# Calculated band gap and surface energy of films that contain tellurium

This page collects calculated band gap and surface energy for 17 films that contain tellurium. The calculations used PBEsol as implemented in VASP.

| crystal | crystal structure | film | band gap (eV) | surface energy (J/m²) |
|---|---|---|---|---|
| ZrTe(10-10) | NiAs type | 6.4 Å | 0.00 | 0.711 |
| CoCuTe4(001) | P2_1/c | 12.7 Å | 0.00 | 0.521 |
| LaAlTe3(100) | I-4m2 | 6.6 Å | 0.00 | 0.545 |
| SnPb2TeSe2(100) | Immm | 6.5 Å | 0.00 | 0.488 |
| ReTe2(110) | Pa-3 | 6.9 Å | 0.00 | 1.138 |
| NbTe2(010) | C2/m | 7.3 Å | 0.00 | 0.772 |
| Sc2GeTe3Se(010) | Imm2 | 8.7 Å | 0.25 | 0.390 |
| GaCuTeS(11-20) | R3m | 6.0 Å | 0.28 | 0.344 |
| GeSnTeSe(010) | R3m | 6.3 Å | 0.31 | 0.438 |
| LiScTe4(001) | P2_1/c | 10.4 Å | 0.49 | 0.354 |
| Ge4SnTe3Se2(010) | Cm | 8.2 Å | 0.54 | 0.311 |
| Ge2SnTe2Se(11-20) | P3m1 | 8.3 Å | 0.58 | 0.337 |
| Pb3Te2Se(110) | I4/mmm | 9.5 Å | 0.64 | 0.260 |
| LiAgTe(110) | half-Heusler | 11.5 Å | 1.09 | 0.305 |
| MgZn2Cd2Te5(010) | Imm2 | 6.7 Å | 1.49 | 0.331 |
| ZnTe(11-20) | wurtzite | 8.6 Å | 2.12 | 0.292 |
| Mg4TeSe3(010) | Cm | 10.8 Å | 2.53 | 0.408 |

At the two ends of the surface energy range are ReTe2(110), with 1.138 J/m², and Pb3Te2Se(110), with 0.260 J/m². Sorting by surface energy roughly reverses the order by band gap: a higher surface energy mostly goes with a smaller band gap. Compare Mg4TeSe3(010) and Ge4SnTe3Se2(010): the surface energy of Mg4TeSe3(010) is higher (0.408 J/m² against 0.311 J/m²), while its band gap of 2.53 eV is larger than the 0.54 eV of Ge4SnTe3Se2(010).